### Ionisation energy, electron affinity and band gap across films that contain aluminium

The table below covers 8 films that contain aluminium. The ionisation energy, electron affinity and band gap in it were calculated with PBE, using ABINIT. Just so it's clear, the relaxation of the structures was done earlier, with PBEsol.

| crystal | crystal structure | film | ionisation energy (eV) | electron affinity (eV) | band gap (eV) |
|---|---|---|---|---|---|
| Al2O3(0001) | – | 9 Å, Al at the surface | 6.65 | 1.762 | 4.89 |
| Al2Si2O7(001) | C2/c | 13.2 Å | 6.85 | 2.037 | 4.81 |
| AlH3(010) | Pnnm | 3.7 Å | 6.19 | 2.945 | 3.24 |
| AlN(110) | zinc blende | 18.6 Å | 5.66 | 2.849 | 2.81 |
| Al3InO6(0001) | – | 9 Å, In at the surface | 4.52 | 2.410 | 2.11 |
| AlGa2P3(11-20) | P3m1 | 7.7 Å | 5.50 | 4.238 | 1.26 |
| AlP(110) | zinc blende | 9.7 Å | 5.72 | 4.733 | 0.99 |
| Sc5AlN6(10-10) | P31m | 5.4 Å | 3.02 | 2.095 | 0.93 |

The band gap spans from 0.93 eV for Sc5AlN6(10-10) up to 4.89 eV for Al2O3(0001). There's a tendency here. Where the ionisation energy is higher, the band gap is usually larger as well. Not every crystal fits, though. AlP(110) has an ionisation energy of 5.72 eV against 4.52 eV for Al3InO6(0001), but its band gap, at 0.99 eV, is smaller than the 2.11 eV of Al3InO6(0001). Averaged over the 3 crystals that contain oxygen, the band gap is 3.94 eV, while the others come to 1.85 eV. Compare AlN(110) and AlP(110). Their ionisation energy is nearly the same, 5.66 eV and 5.72 eV, but their band gap differs clearly, 2.81 eV against 0.99 eV.